Formation energy, mean nearest-neighbour distance and net spin moment per atom of crystals that contain chromium

Using optB88-vdW in SIESTA, we computed the formation energy, mean nearest-neighbour distance and net spin moment per atom of 6 crystals that contain chromium. The table summarizes what came out. The mean atomic mass is listed for reference only. It is taken from the formula and was not calculated.

| crystal | formation energy (eV/atom) | mean nearest-neighbour distance (Å) | mean atomic mass (u) | net moment per atom (μB) |
|---|---|---|---|---|
| Cr3Fe2O8 (R3m) | −1.9429 | 1.910 | 30 | 0.396 |
| CrCl2 (Pnn2) | −1.2650 | 2.376 | 41 | 0.000 |
| CrMoN2 (R-3m) | −0.7018 | 2.100 | 44 | 0.690 |
| Ta5CrC6 (C2/m) | −0.5902 | 2.200 | 86 | 0.172 |
| BaCr2As2 (I4/mmm) | −0.5567 | 2.689 | 78 | 0.000 |
| CrPI (P-6m2) | −0.1985 | 2.584 | 70 | 0.997 |

Of the crystals listed, BaCr2As2 has the largest mean nearest-neighbour distance (2.689 Å) and Cr3Fe2O8 has the smallest mean nearest-neighbour distance (1.910 Å). The table shows a positive tendency between formation energy and mean nearest-neighbour distance. A higher formation energy mostly comes with a larger mean nearest-neighbour distance. A counterexample: CrMoN2 (formation energy −0.7018 eV/atom, mean nearest-neighbour distance 2.100 Å) and CrCl2 (formation energy −1.2650 eV/atom, mean nearest-neighbour distance 2.376 Å). The formation energy of CrMoN2 is higher, yet its mean nearest-neighbour distance is smaller.